**Calculated formation energy, mean nearest-neighbour distance and density of crystals of space group P6_3/mmc**

I run LDA calculations in VASP for 13 crystals of space group P6_3/mmc, and the table shows the resulting formation energy, mean nearest-neighbour distance and density. No calculation goes into the mean atomic mass. The formula fixes it.

| crystal | formation energy (eV/atom) | mean atomic mass (u) | mean nearest-neighbour distance (Å) | density (g/cm³) |
|---|---|---|---|---|
| BAs | 0.435 | 42.9 | 1.93 | 4.0 |
| CrN | -0.984 | 33.0 | 1.98 | 7.2 |
| Co2Si | -0.520 | 48.7 | 2.27 | 8.0 |
| RuSi | 0.033 | 64.6 | 2.32 | 6.5 |
| SiS2 | -0.283 | 30.7 | 2.35 | 3.0 |
| Ti3AgS3 | -0.963 | 49.7 | 2.42 | 4.6 |
| CeMg2Cu9 | -0.127 | 63.4 | 2.52 | 7.7 |
| Nb2Al3Ni | -0.529 | 54.2 | 2.53 | 6.3 |
| AlInSe3 | -0.560 | 75.7 | 2.53 | 5.3 |
| SrCuP | -0.890 | 60.7 | 2.59 | 5.2 |
| InTe | -0.274 | 121.2 | 2.78 | 5.9 |
| SnSe2 | -0.181 | 92.2 | 2.79 | 6.5 |
| CsNa2 | -0.021 | 59.6 | 3.87 | 2.0 |

The mean nearest-neighbour distance is largest for CsNa2, at 3.87 Å, and smallest for BAs, at 1.93 Å. As a rule, though not a strict one, a crystal with a larger mean nearest-neighbour distance also has a higher mean atomic mass. Against this tendency, Nb2Al3Ni has a larger mean nearest-neighbour distance than RuSi (2.53 Å against 2.32 Å) and yet a lower mean atomic mass (54.2 u against 64.6 u).